## Crystals of three elements: calculated minimum optical phonon frequency and maximum zone-centre phonon frequency without LO shift

This screening covered 9 crystals of three elements. Their minimum optical phonon frequency and maximum zone-centre phonon frequency without LO shift were computed with PET-OMAD-S+D3(BJ) in UPET 0.3.1 and are collected in the table.

| crystal | structure | min. optical phonon at Γ (cm⁻¹) | max. phonon at Γ, no LO shift (cm⁻¹) |
|---|---|---|---|
| NaLi2Sb | Heusler | 161 | 322.11 |
| Al2SbP | P3m1 | 62 | 415.41 |
| Sb2Te2S | R3m | 57 | 211.53 |
| CaMg2Cl6 | C2/m | 55 | 348.62 |
| Mo5Te3Se7 | Cm | 52 | 335.33 |
| HfSiC2 | P6_3mc | 48 | 848.44 |
| HfWO5 | I4mm | -175 | 1030.51 |
| TiWO5 | I4mm | -188 | 1023.04 |
| AlB5As6 | P-6m2 | -338 | 745.62 |

- In this set, a higher maximum zone-centre phonon frequency without LO shift generally comes with a lower minimum optical phonon frequency, although the relation is not strict.
- Compare Al2SbP and Mo5Te3Se7. The maximum zone-centre phonon frequency without LO shift of Al2SbP (415.41 cm⁻¹) is higher than that of Mo5Te3Se7 (335.33 cm⁻¹), but the minimum optical phonon frequency of Al2SbP (62 cm⁻¹) is higher than that of Mo5Te3Se7 (52 cm⁻¹).
- The tendency fails for HfWO5 and AlB5As6 as well. Although HfWO5 is the one with the higher maximum zone-centre phonon frequency without LO shift, at 1030.51 cm⁻¹ versus 745.62 cm⁻¹, its minimum optical phonon frequency of -175 cm⁻¹ is higher than the -338 cm⁻¹ of AlB5As6.
- Averaged over the 3 crystals that contain antimony, the minimum optical phonon frequency is 93 cm⁻¹. For the remaining crystals the mean is -91 cm⁻¹.

Some frequencies in the table are listed as negative. By convention, these are imaginary frequencies, and they show that the structure, as given, is not stable.